The table below lists the minimum optical phonon frequency, Debye temperature and longitudinal speed of sound of 17 crystals that contain ruthenium. All values were calculated with MACE-MPA-0 in MACE.

| crystal | structure | min. optical phonon at Γ (cm⁻¹) | elastic Debye temperature (K) | longitudinal speed of sound (km/s) |
|---|---|---|---|---|
| HfRuN | P3m1 | 63 | 279.06 | 4.11 |
| Co2PtRu2Si10 | R3m | 38 | 247.53 | 5.56 |
| KLaRu2O6 | Amm2 | 89 | 449.31 | 6.01 |
| Co2PdRuSi8 | P4/mmm | 83 | 382.84 | 6.40 |
| Ba4TiRuO8 | Cmmm | 75 | 365.52 | 5.07 |
| Ir3RuSi3Ge | R3 | 77 | 395.42 | 5.79 |
| Ti5Ru3 | P4/mmm | 76 | 449.14 | 6.32 |
| Pd3Ru | Cu3Au type | 118 | 344.54 | 4.92 |
| CoIrRuW | Pmmm | 114 | 466.75 | 5.90 |
| Sr2TiRuS6 | I4/m | −162 | 328.66 | 5.47 |
| CoRuSi2 | P4/mmm | 121 | 499.34 | 7.03 |
| Ba2NbRuO6 | Fm-3m | 114 | 433.08 | 6.01 |
| Ga3Ru5 | Cmmm | −34 | 376.26 | 5.73 |
| TiTaCo5Ru | Pmm2 | 99 | 425.33 | 5.66 |
| Al2RhRu | Heusler | 206 | 579.30 | 7.08 |
| LaRu3As2 | P6/mmm | 45 | 359.98 | 5.24 |
| NiPtRu2 | Pmmm | 117 | 414.23 | 5.60 |

On the whole, the Debye temperature increased with the minimum optical phonon frequency, so that crystals with a higher minimum optical phonon frequency mostly had a higher Debye temperature. A comparison of Pd3Ru and Ti5Ru3 gave a contrary result: Pd3Ru had a higher minimum optical phonon frequency (118 cm⁻¹, against 76 cm⁻¹ for Ti5Ru3), but its Debye temperature was lower (344.54 K, against 449.14 K). The minimum optical phonon frequency was highest for Al2RhRu, at 206 cm⁻¹, and lowest for Sr2TiRuS6, at −162 cm⁻¹.

The phonon frequencies were listed in the table, with imaginary frequencies given as negative numbers. Any such frequency meant that the structure was not stable as given.